### Log entry: minimum direct gap and effective electron mass of crystals that contain gallium

Table of minimum direct gap and effective electron mass for 10 crystals that contain gallium. The calculations were done in SIESTA with PBEsol. All geometries had been relaxed with r2SCAN before this step. The column for mean atomic mass is just taken from the formula, no calculation involved.

| crystal | structure | mean atomic mass (u) | minimum direct gap (eV) | electron mass (mₑ) |
|---|---|---|---|---|
| Sc2AlGaN4 | I-4 | 30.33 | 2.80 | 1.7 |
| ScGa3C3 | P6_3/mmc | 41.45 | 1.50 | 0.5 |
| NbGa2SbO8 | Cm | 40.18 | 2.48 | 0.4 |
| Sc2GaIn2N5 | R3m | 45.93 | 1.36 | 0.3 |
| Ga2SiGeO7 | Cm | 32.01 | 2.69 | 0.3 |
| Al2Ga6AsP7 | P3m1 | 47.75 | 1.29 | 0.3 |
| GaAl3N4 | Cm | 25.84 | 3.59 | 0.3 |
| ScGaO3 | R3m | 32.54 | 2.01 | 0.3 |
| Ga2O3 | Pna2_1 | 37.49 | 2.33 | 0.2 |
| Ga2CdSe4 | I-4 | 81.11 | 1.48 | 0.1 |

On the whole, crystals with a higher mean atomic mass have a smaller minimum direct gap, though not every pair follows this. NbGa2SbO8 and ScGaO3 don't fit this. The mean atomic mass of NbGa2SbO8 is higher (40.18 u vs. 32.54 u), but its minimum direct gap of 2.48 eV is larger than the 2.01 eV of ScGaO3. GaAl3N4 comes out with the largest minimum direct gap, 3.59 eV. The smallest minimum direct gap belongs to Al2Ga6AsP7, at 1.29 eV.